The band gaps of 8 crystals of space group P2/c were calculated with r2SCAN. The program was VASP 6.6.1. The results are in the table. The atomic positions and cells had already been relaxed with PBEsol. The mean atomic mass does not come from the calculations. It is found from the formula alone.

| crystal | band gap (eV) | mean atomic mass (u) |
|---|---|---|
| YNbO4 | 3.8 | 40.97 |
| K3SbO4 | 2.6 | 37.88 |
| MnWO4 | 1.1 | 50.46 |
| LiAuTe4 | 0.2 | 119.05 |
| TiMoSi4 | 0.0 | 42.69 |
| ZrNiSi4 | 0.0 | 43.71 |
| HfNiSi4 | 0.0 | 58.25 |
| TiNiSi4 | 0.0 | 36.48 |

Take the 3 crystals that contain oxygen. Their band gap is 2.5 eV on average. The remaining crystals average 0.0 eV. Is the mean atomic mass related to the band gap here? The table shows no clear link.